**Poisson's ratio, bulk modulus and elastic constant C33 for crystals of space group P-62m**

The Poisson's ratio, bulk modulus and elastic constant C33 given below for 16 crystals of space group P-62m were obtained from PET-OMat-S calculations performed with UPET.

```
crystal      Poisson's ratio  bulk modulus (GPa)  C33 (GPa)
GaPt2                   0.42                 195      236.3
Y3TiO6                  0.37                 106      228.6
NiIrSi                  0.36                 238      329.5
CoPdSi                  0.33                 189      255.9
VRuSi                   0.33                 205      244.7
Li6CoAs2                0.32                  40      102.8
Li6CoPb2                0.31                  33      148.3
TiMoSi                  0.30                 184      243.8
Zr6GeBi2                0.30                 100      124.5
Zr3Ta3NiGe2             0.30                 154      225.2
Hf3Co3SiGe2             0.29                 169      277.8
Zr3Co3SiGe2             0.29                 157      251.7
FeCoP                   0.29                 214      361.9
HfZnGa                  0.29                 106      140.9
Ti3Co3SiGe2             0.29                 168      253.9
TiNiSi                  0.28                 166      233.3
```

Crystals with a higher elastic constant C33 generally also have a higher bulk modulus, although the trend is not without exceptions. A comparison of Hf3Co3SiGe2 and VRuSi runs against this tendency. Hf3Co3SiGe2 has the higher elastic constant C33 of the two (277.8 GPa against 244.7 GPa), while its bulk modulus (169 GPa) is lower than that of VRuSi (205 GPa). A comparison of Ti3Co3SiGe2 with GaPt2 gives a further counter-example. Despite its higher elastic constant C33 (253.9 GPa, against 236.3 GPa for GaPt2), Ti3Co3SiGe2 shows a bulk modulus of 168 GPa, which is lower than the value of 195 GPa obtained for GaPt2.